For 6 crystals that contain lithium, the following table gives the density of states near the Fermi level and formation energy as calculated with LDA in ABINIT 10.8.3. The mean atomic mass is included for reference and follows from the formula alone.

```
crystal,DOS within 0.2 eV of the Fermi level (states/eV per atom),formation energy (eV/atom),mean atomic mass (u)
Li2AuSn (F-43m),0.24,-0.60,82.39
Li2AuGe (F-43m),0.25,-0.55,70.87
Li2AgGe (F-43m),0.26,-0.38,48.59
Li2CuGe (F-43m),0.25,-0.38,37.51
LiMgBi (half-Heusler),0.24,-0.33,80.08
LiBTe2 (P3m1),0.34,0.04,68.24
```

A higher mean atomic mass mostly goes with a lower density of states near the Fermi level in this table, although the trend is not strict. Not all crystals follow this pattern. The mean atomic mass is higher for LiBTe2 (68.24 u) than for Li2CuGe (37.51 u), whereas the density of states near the Fermi level of LiBTe2 (0.34 states/eV per atom) is higher than that of Li2CuGe (0.25 states/eV per atom). With only one element changing down its group, the density of states near the Fermi level wanders up and down: Li2CuGe 0.25 states/eV per atom, Li2AgGe 0.26 states/eV per atom, Li2AuGe 0.25 states/eV per atom.